For 13 crystals that contain indium we calculated the volume per atom, maximum zone-centre phonon frequency without LO shift and Debye temperature with PET-OMat-S, running UPET, and the results are summarised below.

| crystal | structure | volume per atom (Å³) | max. phonon at Γ, no LO shift (cm⁻¹) | elastic Debye temperature (K) |
|---|---|---|---|---|
| ScIn2Cu3O6 | C2/m | 13.9 | 642.62 | 392.2 |
| Sc2AlInN4 | Cm | 11.2 | 626.45 | 697.3 |
| YIn5N6 | C2/m | 13.4 | 537.91 | 469.9 |
| Sc3InB | Pm-3m | 20.6 | 414.95 | 404.0 |
| YGaInP3 | C2/m | 20.8 | 318.69 | 307.9 |
| Ga3In3As5P | Pmm2 | 26.1 | 311.40 | 272.3 |
| AlGa2InSb4 | Pmm2 | 31.6 | 310.68 | 228.6 |
| In3AsP2 | I-4m2 | 27.5 | 301.90 | 268.9 |
| Ga4In2Sb3As3 | P3m1 | 28.9 | 235.59 | 243.1 |
| In3Ni2Au | Cmmm | 19.3 | 211.04 | 242.5 |
| InCuSn | P3m1 | 21.9 | 164.79 | 107.2 |
| In2Pt | antifluorite | 22.5 | 127.17 | 175.1 |
| In2AgSn | P4/mmm | 24.8 | 97.28 | 119.9 |

In most cases a crystal with a higher Debye temperature also has a higher maximum zone-centre phonon frequency without LO shift. Not every pair fits. YIn5N6 has a Debye temperature of 469.9 K and ScIn2Cu3O6 one of 392.2 K, yet the maximum zone-centre phonon frequency without LO shift of YIn5N6 (537.91 cm⁻¹) is lower than that of ScIn2Cu3O6 (642.62 cm⁻¹).